Sheets that contain cadmium, calculated layer spacing, band gap and mean nearest-neighbour distance

For 11 sheets that contain cadmium, the layer spacing, band gap and mean nearest-neighbour distance given below were calculated with r2SCAN+D3(BJ), using VASP 6.6.1.

| crystal | form | layer spacing (Å) | band gap (eV) | mean nearest-neighbour distance (Å) |
|---|---|---|---|---|
| Zn3CdCl8 | 2 layers | 5.8909 | 4.9 | 2.481 |
| MgCd2Cl6 | 2 layers | 5.8997 | 4.7 | 2.540 |
| ZnCdBr2Cl2 | 2 layers | 6.1238 | 4.0 | 2.553 |
| CdGeBr6 | 3 layers | 6.1447 | 1.8 | 2.532 |
| CdBr2 | 2 layers | 6.3514 | 3.7 | 2.788 |
| CdCl2 | parallel, Cl over Cl | 6.5427 | 4.5 | 2.643 |
| CdPSe3 | 2 layers | 6.7715 | 1.8 | 2.316 |
| CdSnS2 | 2 layers | 7.7328 | 0.7 | 2.540 |
| CdSnTeSe | 3 layers | 8.2107 | 0.0 | 2.760 |
| CdPbTe2 | 2 layers | 8.6061 | 1.0 | 2.881 |
| CdMoTeO6 | 2 layers | 9.0649 | 3.5 | 1.863 |

The band gap ranges from 0.0 eV for CdSnTeSe to 4.9 eV for Zn3CdCl8. A larger band gap tends to accompany a smaller layer spacing, though not in every case.

Contrary to this tendency, the layer spacing of CdMoTeO6 (9.0649 Å) is larger than that of CdSnS2 (7.7328 Å), even though the band gap of CdMoTeO6 (3.5 eV) is larger than that of CdSnS2 (0.7 eV). The mean band gap is 4.5 eV for the 4 crystals that contain chlorine and 1.8 eV for the rest.